Listed below are 8 crystals of space group C2/m together with their effective electron mass, formation energy and band gap. These quantities were computed with PBEsol, and the calculations were run in VASP.

```
crystal     electron mass (mₑ)  formation energy (eV/atom)  band gap (eV)
Li2LaAlO4                 0.51                     -2.5417          2.652
ZnPb2O3                   0.72                     -1.1386          1.787
TiMoN2O2                  0.88                     -1.6246          1.529
LaAlCu2O4                 0.53                     -2.0696          1.472
Ba2LaAg5O6                0.68                     -1.4013          0.914
K2BiSbTe4                 0.14                     -0.5522          0.813
La2MnSnO6                 0.52                     -2.5890          0.553
ZnAl4SnO8                 0.60                     -2.3075          0.316
```

Of all the entries, Li2LaAlO4 shows the largest band gap (2.652 eV), while ZnAl4SnO8 shows the smallest band gap (0.316 eV). The effective electron mass does not follow the band gap in any recognizable way across the crystals listed.

It is well established that PBEsol usually underestimates band gaps relative to measurement.